Effective hole mass and minimum direct gap computed for crystals of four elements

The effective hole mass and minimum direct gap given below for 9 crystals of four elements come from calculations with r2SCAN in Quantum ESPRESSO. Before the calculations, the structures were relaxed with a different method, PBE.

| crystal | structure | hole mass (mₑ) | minimum direct gap (eV) |
|---|---|---|---|
| Cu3AuSO | R3m | 0.5 | 1.3 |
| ZrHfTi2O8 | Cmm2 | 2.5 | 2.9 |
| Y4ZrHfO10 | Amm2 | 1.7 | 4.9 |
| ZrHfSi2O8 | Cmm2 | 2.3 | 3.3 |
| SrMgZnN2 | P2/c | 0.4 | 1.4 |
| ZrHfTi2S8 | Cmm2 | 0.3 | 0.4 |
| TaV2PO10 | Pm | 4.5 | 1.5 |
| MgZn2CdS4 | P3m1 | 0.6 | 2.0 |
| LaCuSO | P4/nmm | 0.9 | 2.2 |

- On the whole, crystals with a larger effective hole mass also tend to have a larger minimum direct gap, although the trend is not without exceptions.
- TaV2PO10 and Y4ZrHfO10 run against this tendency. Although the effective hole mass of TaV2PO10 is larger, 4.5 mₑ as against 1.7 mₑ, its minimum direct gap (1.5 eV) is smaller than that of Y4ZrHfO10 (4.9 eV).
- For the 6 crystals that contain oxygen, the mean minimum direct gap comes to 2.7 eV, and for the rest it comes to 1.3 eV.
- The minimum direct gap is largest for Y4ZrHfO10 (4.9 eV) and smallest for ZrHfTi2S8 (0.4 eV).